The table lists the density, mean nearest-neighbour distance and band gap of 14 crystals that contain oxygen, calculated with AM05 in Quantum ESPRESSO.

| crystal | density (g/cm³) | mean nearest-neighbour distance (Å) | band gap (eV) |
|---|---|---|---|
| YTlO3 (R32) | 7.777 | 2.22 | 1.116 |
| Ba2CdWO6 (Fm-3m) | 7.622 | 2.16 | 3.137 |
| Ba2HfTiO6 (Fm-3m) | 7.369 | 2.17 | 2.479 |
| SnO2 (rutile) | 6.767 | 2.08 | 0.757 |
| Ta2O5 (C2/m) | 5.787 | 1.87 | 3.294 |
| ZnO (wurtzite) | 5.706 | 1.97 | 0.737 |
| YAlO3 (I4/mcm) | 5.406 | 1.97 | 3.653 |
| KLaZr2O6 (Fm-3m) | 5.370 | 2.24 | 2.503 |
| Sr2MgMoO6 (I4/m) | 5.292 | 2.06 | 2.278 |
| KNbO3 (P4mm) | 4.619 | 2.09 | 1.565 |
| SiO2 (rutile) | 4.226 | 1.77 | 5.326 |
| Mg2TiO4 (spinel) | 3.591 | 1.91 | 4.558 |
| Si2CO6 (C2) | 2.890 | 1.49 | 6.206 |
| Ca3SiO (Pm-3m) | 2.677 | 2.53 | 0.000 |

The band gap and the mean nearest-neighbour distance tend to move in opposite directions across the table. Compare KLaZr2O6 and ZnO: the mean nearest-neighbour distance is larger for KLaZr2O6 (2.24 Å as opposed to 1.97 Å), yet the band gap of KLaZr2O6 is larger, at 2.503 eV against 0.737 eV. The mean nearest-neighbour distance ranges from 1.49 Å for Si2CO6 to 2.53 Å for Ca3SiO.

As is usual for AM05, the calculated band gaps are likely to be smaller than those measured.